# Crystals of four elements compared by mean nearest-neighbour distance and formation energy

Using CP2K at the LDA level, we computed the mean nearest-neighbour distance and formation energy of 14 crystals of four elements. The table collects these results. The mean atomic mass in the table is not a result of the calculations. It follows from the formula alone.

| crystal | structure | mean nearest-neighbour distance (Å) | formation energy (eV/atom) | mean atomic mass (u) |
|---|---|---|---|---|
| CoNiSi2Sb2 | R3m | 2.420 | 0.00 | 70 |
| Mg4ZnCdO6 | P2/m | 2.106 | -2.31 | 31 |
| Y2MgNiAg | Cmmm | 2.743 | -0.39 | 74 |
| Sc3Ga2InN6 | P3m1 | 2.010 | -1.29 | 39 |
| HgGeSb2Te5 | P3m1 | 2.982 | -0.10 | 128 |
| Ga5InSb5As | Pmm2 | 2.602 | -0.15 | 96 |
| Co2Ni2GePb | P3m1 | 2.354 | 0.12 | 86 |
| Ca6As2PI3 | C2/m | 2.941 | -1.65 | 67 |
| GaInAsN | P3m1 | 2.225 | 0.08 | 68 |
| Cs2ScTlCl6 | Fm-3m | 2.756 | -2.13 | 73 |
| AlGa2Sb4As | P-4m2 | 2.652 | 0.03 | 91 |
| GaInCdO4 | Imma | 2.046 | -1.75 | 52 |
| Bi3SbTe3Se3 | Pm | 2.904 | -0.22 | 137 |
| ZnSi2GeN4 | I-4 | 1.842 | -0.75 | 31 |

Crystals with a larger mean nearest-neighbour distance mostly have a higher mean atomic mass as well, although this is a tendency rather than a strict rule. The tendency does not hold for Ca6As2PI3 and Ga5InSb5As. The mean nearest-neighbour distance of Ca6As2PI3 is larger, 2.941 Å against 2.602 Å, but its mean atomic mass, 67 u, is lower than that of Ga5InSb5As, 96 u. The mean nearest-neighbour distance is largest for HgGeSb2Te5, at 2.982 Å, and smallest for ZnSi2GeN4, at 1.842 Å. With a mean nearest-neighbour distance of 2.941 Å and 2.904 Å, Ca6As2PI3 and Bi3SbTe3Se3 are almost alike in this respect. Their mean atomic mass is not: 67 u against 137 u.